Results for crystals that contain sodium: band gaps

Listed here are the band gaps of 12 crystals that contain sodium, as obtained from HSE06@PBE calculations run in GPAW 26.7.0. All structures come from a preceding relaxation carried out with PBE. Mind that the mean atomic mass is not calculated here. It is fixed by the chemical formula.

| crystal | structure | mean atomic mass (u) | band gap (eV) |
|---|---|---|---|
| K4NaAgCl6 | Cmmm | 41.66 | 4.284 |
| Na2TaNbO6 | Pmm2 | 41.58 | 3.824 |
| NaNbO3 | cubic perovskite | 32.78 | 3.488 |
| Na2CO3 | C2/m | 17.66 | 5.670 |
| Na2LiC3N3O3 | Cm | 14.91 | 5.920 |
| Na3ClO | Pm-3m | 24.08 | 3.558 |
| KNaPd4O6 | R3m | 48.65 | 1.582 |
| Na2WS4 | spinel | 51.15 | 2.770 |
| KNa2Se3 | Amm2 | 53.67 | 1.109 |
| NaBiO2 | P4mm | 65.99 | 2.164 |
| Na2ZnSe2 | Ibam | 53.86 | 2.672 |
| NaLiTa2O6 | Cmmm | 48.78 | 4.108 |

On the whole, a higher mean atomic mass goes together with a smaller band gap in this table. One exception is K4NaAgCl6. Its mean atomic mass is higher than that of Na3ClO (41.66 u against 24.08 u), and still its band gap, at 4.284 eV, is larger than that of Na3ClO, at 3.558 eV. Compare KNaPd4O6 and NaLiTa2O6. Their mean atomic mass is close (48.65 u against 48.78 u), their band gap is not (1.582 eV against 4.108 eV). The largest band gap in the table belongs to Na2LiC3N3O3, at 5.920 eV. The smallest belongs to KNa2Se3, at 1.109 eV. The 3 crystals that contain potassium have a mean band gap of 2.325 eV. For the others, the mean is 3.797 eV.